Calculated formation energy, Fermi velocity, density of states near the Fermi level and band gap of crystals that contain indium

For 6 crystals that contain indium, the table gives formation energy, Fermi velocity, density of states near the Fermi level and band gap. The values come from PBEsol calculations that I run in ABINIT 10.8.3.

\begin{tabular}{lrrrr}
\hline
crystal & formation energy (eV/atom) & mean Fermi velocity (×10⁵ m/s) & DOS within 0.2 eV of the Fermi level (states/eV per atom) & band gap (eV) \\
\hline
InSe (I4/mmm) & -0.457 & 5.11 & 0.2 & 0.00 \\
NaInO (P4/mmm) & -0.929 & 5.94 & 0.2 & 0.00 \\
InAuO (P4/mmm) & 0.041 & 6.35 & 0.3 & 0.00 \\
InAuSb2 (P3m1) & 0.112 & 6.46 & 0.5 & 0.00 \\
LiInO (P4/mmm) & -1.147 & 7.86 & 0.2 & 0.00 \\
In2Cd (antifluorite) & 0.057 & 13.14 & 0.4 & 0.00 \\
\hline
\end{tabular}

LiInO has the lowest formation energy, −1.147 eV/atom, and InAuSb2 the highest, 0.112 eV/atom. I see a tendency for the formation energy to be higher in crystals whose density of states near the Fermi level is higher.